### Table of density of states near the Fermi level and Fermi velocity for crystals of three elements

For 17 crystals of three elements, density of states near the Fermi level and Fermi velocity as calculated with r2SCAN using VASP. Prior structure relaxation: PBEsol. Mean atomic mass: from the formula, not from the calculations.

```
crystal     structure  DOS within 0.2 eV of the Fermi level (states/eV per atom)  mean atomic mass (u)  mean Fermi velocity (×10⁵ m/s)
Nb2WMo           Cmmm                                                      0.597                 116.4                             7.0
DyNiSb   half-Heusler                                                      2.433                 114.3                             0.4
CoCuPt           P3m1                                                      0.804                 105.9                             4.1
TiSnTe           P3m1                                                      0.574                  98.1                             4.8
HfTiGe2          Amm2                                                      0.373                  92.9                             4.5
ZnInAs   half-Heusler                                                      0.305                  85.0                             8.6
SiGeSn2          Fmm2                                                      0.337                  84.5                             9.7
AlFe2Ir        P4/mmm                                                      0.697                  82.7                             3.1
Mn2AlW        Heusler                                                      1.192                  80.2                             2.2
Al2CoW         P4/mmm                                                      0.498                  74.2                             4.4
CoCu2Ag         P-6m2                                                      0.532                  73.5                             5.4
CdRuP2            R3m                                                      0.796                  68.9                             3.7
NbNiSi   half-Heusler                                                      0.878                  59.9                             3.3
NbVN             P3m1                                                      0.473                  52.6                             4.7
NbCrN2         P4/mmm                                                      0.433                  43.2                             6.1
AlRuN2          P-4m2                                                      0.576                  39.0                             2.8
Ni2NF             R3m                                                      0.734                  37.6                             1.9
```

Crystals with a higher Fermi velocity mostly have a lower density of states near the Fermi level. An exception is Nb2WMo: its Fermi velocity is higher than that of HfTiGe2 (7.0 ×10⁵ m/s against 4.5 ×10⁵ m/s), yet its density of states near the Fermi level is higher (0.597 states/eV per atom against 0.373 states/eV per atom). The 3 crystals that contain nickel have a mean Fermi velocity of 1.9 ×10⁵ m/s, the others 5.1 ×10⁵ m/s. Fermi velocity ranges from 0.4 ×10⁵ m/s for DyNiSb to 9.7 ×10⁵ m/s for SiGeSn2.